# Calculated maximum atomic spin moment, Fermi velocity, density of states near the Fermi level and degree of spin polarisation near the Fermi level of crystals that contain cobalt

Listed below are maximum atomic spin moment, Fermi velocity, density of states near the Fermi level and degree of spin polarisation near the Fermi level of 6 crystals that contain cobalt. Every value was calculated with PW91 using VASP. All structures come from an earlier relaxation with PBE, a different method.

| crystal | max. spin moment of an atom (μB) | mean Fermi velocity (×10⁵ m/s) | DOS within 0.2 eV of the Fermi level (states/eV per atom) | degree of spin polarisation (%) |
|---|---|---|---|---|
| CoCuAuPt (Pmm2) | 1.88 | 2.7 | 0.94 | 70.00 |
| FeCo (P2_1/m) | 2.58 | 3.0 | 0.95 | 68.00 |
| Fe2CoNi (P2/m) | 2.58 | 2.6 | 1.01 | 66.61 |
| TiMnCo2 (Heusler) | 3.04 | 2.9 | 0.50 | 53.23 |
| CoIr (R-3m) | 1.36 | 3.8 | 1.47 | 7.65 |
| ScTaCo2 (P4/mmm) | 0.59 | 2.5 | 1.17 | 4.19 |

As a rule, a higher density of states near the Fermi level goes with a smaller maximum atomic spin moment in this table. Against the trend, the maximum atomic spin moment of Fe2CoNi (2.58 μB) is larger than that of CoCuAuPt (1.88 μB), even though the density of states near the Fermi level of Fe2CoNi is higher, 1.01 states/eV per atom against 0.94 states/eV per atom. At the top of the range, CoIr reaches a density of states near the Fermi level of 1.47 states/eV per atom. At the bottom stands TiMnCo2 with 0.50 states/eV per atom.